### Computed ionisation energy, minimum direct gap and electron affinity of films that contain oxygen

The following table presents the ionisation energy, minimum direct gap and electron affinity of 12 films that contain oxygen, as calculated with PBE0@PBE using GPAW. The crystal structures used in these calculations had previously been relaxed with PBEsol.

| crystal | crystal structure | film | ionisation energy (eV) | minimum direct gap (eV) | electron affinity (eV) |
|---|---|---|---|---|---|
| SiGeO4(110) | C222_1 | 5.0 Å | 10.21 | 7.121 | 3.171 |
| SnO2(10-10) | P3_121 | 10.6 Å | 9.41 | 3.573 | 5.837 |
| YNbO4(001) | P2/c | 13.1 Å | 8.81 | 6.295 | 2.670 |
| Ta2O5(110) | Cmmm | 3.7 Å | 8.35 | 5.478 | 2.914 |
| LaAlO3(11-20) | R-3c | 10.7 Å | 7.83 | 6.236 | 1.589 |
| RbSO2F(001) | P2_1/m | 6.8 Å | 7.77 | 6.866 | 0.913 |
| ZrHfO4(100) | Pmmn | 3.6 Å | 7.65 | 6.305 | 1.411 |
| MgZnO2(11-20) | P3m1 | 8.2 Å | 7.61 | 4.670 | 2.938 |
| Sr2ZnWO6(010) | P2_1/c | 8.4 Å | 7.53 | 4.895 | 2.638 |
| HfSiO4(110) | F-43m | 11.7 Å | 7.20 | 3.409 | 3.803 |
| ZnO(001) | rock salt | 12.8 Å | 6.94 | 4.490 | 3.633 |
| Li4TaAlO6(010) | Amm2 | 5.2 Å | 6.82 | 6.018 | 0.931 |

Crystals with a larger minimum direct gap generally have a smaller electron affinity, although the relation is not strict. A counterexample is provided by SiGeO4(110) and Li4TaAlO6(010). With a minimum direct gap of 7.121 eV, SiGeO4(110) exceeds the 6.018 eV of Li4TaAlO6(010) in this respect, yet its electron affinity is larger: 3.171 eV, as opposed to 0.931 eV for Li4TaAlO6(010). The largest minimum direct gap in the table belongs to SiGeO4(110), with 7.121 eV. The smallest minimum direct gap is that of HfSiO4(110), with 3.409 eV.